Crystals of space group Pbcn and their minimum direct gaps

For 6 crystals of space group Pbcn we compute the minimum direct gaps with PBE0@PBE, using GPAW 26.7.0, and collect the results in the table below. All structures enter these calculations after a prior relaxation with PBEsol. We derive the mean atomic mass from the formula alone, not from the calculations.

| crystal | mean atomic mass (u) | minimum direct gap (eV) |
|---|---|---|
| ZrO2 | 41.1 | 6.554 |
| TaAlO4 | 45.3 | 6.035 |
| SnO2 | 50.2 | 3.708 |
| Ru2Si3 | 57.3 | 1.717 |
| Os2Si3 | 92.9 | 2.164 |
| Ir2Se3 | 124.3 | 1.490 |

Among these crystals, ZrO2 has the largest minimum direct gap, 6.554 eV, and Ir2Se3 the smallest, 1.490 eV. On the whole, the minimum direct gap falls as the mean atomic mass rises, although the trend admits exceptions. Compare Os2Si3 with Ru2Si3. The mean atomic mass of Os2Si3 is higher (92.9 u against 57.3 u), while its minimum direct gap is larger (2.164 eV against 1.717 eV).